### Calculated surface energy, band gap, ionisation energy and electron affinity for films that contain phosphorus

The table lists surface energy, band gap, ionisation energy and electron affinity for 13 films that contain phosphorus, calculated with LDA in VASP 6.6.1.

| crystal | crystal structure | film | surface energy (J/m²) | band gap (eV) | ionisation energy (eV) | electron affinity (eV) |
|---|---|---|---|---|---|---|
| In5SbAs2P2(100) | I-4m2 | 8.6 Å | 0.63 | 0.67 | 4.91 | 4.246 |
| Ga2In2As3P(11-20) | R3m | 6.1 Å | 0.71 | 0.24 | 5.23 | 4.996 |
| RuP4(001) | P-1 | 18.5 Å | 1.84 | 0.34 | 5.28 | 4.942 |
| Ga2SbP(11-20) | R3m | 4.0 Å | 0.56 | 1.41 | 5.36 | 3.949 |
| AlInAsP(11-20) | R3m | 10.1 Å | 0.73 | 0.81 | 5.39 | 4.573 |
| ZnCdPF(11-20) | P-6m2 | 8.1 Å | 0.39 | 0.89 | 5.39 | 4.499 |
| Ga3AsP2(100) | I-4m2 | 3.9 Å | 0.75 | 1.64 | 5.45 | 3.813 |
| GaIn2P3(100) | Imm2 | 4.0 Å | 0.68 | 1.65 | 5.57 | 3.926 |
| GaAlP2(100) | P-4m2 | 9.6 Å | 1.05 | 0.82 | 5.65 | 4.828 |
| Al2Ga3P5(010) | Cm | 5.7 Å | 1.09 | 0.32 | 5.68 | 5.362 |
| AlP(110) | zinc blende | 5.8 Å | 1.14 | 0.34 | 5.73 | 5.395 |
| Al2AsP(11-20) | P3m1 | 5.9 Å | 0.95 | 1.04 | 5.75 | 4.710 |
| B3PN2(100) | Imm2 | 8.3 Å | 1.33 | 1.52 | 6.16 | 4.640 |

The electron affinity tends to fall as the band gap rises, with some exceptions. Not every pair follows this. For Al2AsP(11-20) the band gap is 1.04 eV, for In5SbAs2P2(100) it is 0.67 eV, yet the electron affinity of Al2AsP(11-20), at 4.710 eV, is larger than the 4.246 eV of In5SbAs2P2(100).